**Minimum optical phonon frequency, maximum zone-centre phonon frequency without LO shift, volume per atom and Fermi velocity in crystals that contain molybdenum**

The minimum optical phonon frequency, maximum zone-centre phonon frequency without LO shift, volume per atom and Fermi velocity of 7 crystals that contain molybdenum were calculated with PBEsol in VASP 6.6.1 and are tabulated below.

```
crystal   structure  min. optical phonon at Γ (cm⁻¹)  max. phonon at Γ, no LO shift (cm⁻¹)  volume per atom (Å³)  mean Fermi velocity (×10⁵ m/s)
TiCu2Mo        P4mm                           132.09                                   245                 13.67                             2.2
AlIrMo2      P4/mmm                           122.20                                   362                 14.74                             2.8
LiTa2Mo     Heusler                           105.57                                   459                 15.91                             4.1
Nb2Mo          Fmmm                           142.04                                   213                 16.67                             6.2
MoSb        WC type                           236.00                                   256                 19.27                             5.3
Pt2WMo       P4/mmm                            94.57                                   223                 15.02                             4.2
TaMo3    Cu3Au type                           104.19                                   222                 16.20                             3.5
```

MoSb has the largest volume per atom in the table, at 19.27 Å³, and TiCu2Mo the smallest, at 13.67 Å³. A higher Fermi velocity tends to go with a larger volume per atom. Pt2WMo departs from this: its Fermi velocity is higher than that of TaMo3 (4.2 ×10⁵ m/s against 3.5 ×10⁵ m/s), yet its volume per atom is smaller (15.02 Å³ against 16.20 Å³).